Shear modulus, density and elastic constant C11, calculated for crystals of three elements

Calculated with SevenNet-0 in SevenNet, the shear modulus, density and elastic constant C11 of 16 crystals of three elements are listed here.

| crystal | structure | shear modulus (GPa) | density (g/cm³) | C11 (GPa) |
|---|---|---|---|---|
| Ta2W3C5 | P-6m2 | 116.0 | 14.61 | 462.4 |
| Hf4WC5 | R-3m | 122.5 | 13.18 | 433.2 |
| ZrWC2 | P-6m2 | 94.9 | 10.44 | 343.9 |
| FeCo3Ni3 | R3m | 61.9 | 9.20 | 145.2 |
| Hf2Co12P7 | P-6 | 58.4 | 8.74 | 295.1 |
| Lu3ZrS4 | Pm-3m | 19.4 | 8.13 | 220.2 |
| Cu5Pb2O6 | P-31m | 10.6 | 7.59 | 107.5 |
| Al2CoCu | P4/mmm | 35.0 | 5.82 | 169.6 |
| B2SbAs | P-4m2 | 50.9 | 5.62 | 204.0 |
| Si2Sn2C | R3m | 15.0 | 4.87 | 66.1 |
| LiAgO | P-42m | 3.7 | 4.71 | 53.2 |
| Y3InP4 | Pm-3m | 42.0 | 4.59 | 169.8 |
| BSbO4 | P3_121 | 25.7 | 4.46 | 59.5 |
| ZnAl2O4 | spinel | 89.6 | 4.45 | 261.1 |
| V4FeS8 | F-43m | 33.7 | 3.88 | 117.3 |
| Al2PN | R3m | 35.6 | 2.77 | 108.0 |

Shear modulus and elastic constant C11 tend to rise together in this table. FeCo3Ni3 and Lu3ZrS4 go against this tendency. The shear modulus of FeCo3Ni3 is 61.9 GPa and that of Lu3ZrS4 is 19.4 GPa, but the elastic constant C11 of FeCo3Ni3, 145.2 GPa, is lower than that of Lu3ZrS4, 220.2 GPa.